Using Quantum ESPRESSO with vdW-DF3-opt1, the mean nearest-neighbour distance and lattice parameter c of 9 crystals of space group I-42m were calculated, and they are listed in the following table. The mean atomic mass in the table is not a calculated result but follows directly from the formula.

```
crystal    mean nearest-neighbour distance (Å)  mean atomic mass (u)    c (Å)
BaSrZr2O6                                2.216                    50   8.3993
Cu2AgPSe4                                2.355                    73  10.4393
Li2AgPSe4                                2.353                    59  10.6708
Cu3SbS4                                  2.295                    55  10.6758
Zn2InCuS4                                2.319                    55  10.9014
AgAu2PSe4                                2.409                   106  11.2159
Cu3SbSe4                                 2.413                    79  11.2298
InCd2CuS4                                2.378                    66  11.4678
Cu3SbTe4                                 2.588                   103  12.0480
```

The lattice parameter c and the mean nearest-neighbour distance tend to rise together: a larger lattice parameter c usually goes with a larger mean nearest-neighbour distance. An exception is Cu3SbS4, whose lattice parameter c of 10.6758 Å is larger than that of Cu2AgPSe4 (10.4393 Å), while its mean nearest-neighbour distance, 2.295 Å, is smaller than that of Cu2AgPSe4, 2.355 Å. Cu3SbTe4 has the largest lattice parameter c in the table, 12.0480 Å, and BaSrZr2O6 has the smallest, 8.3993 Å.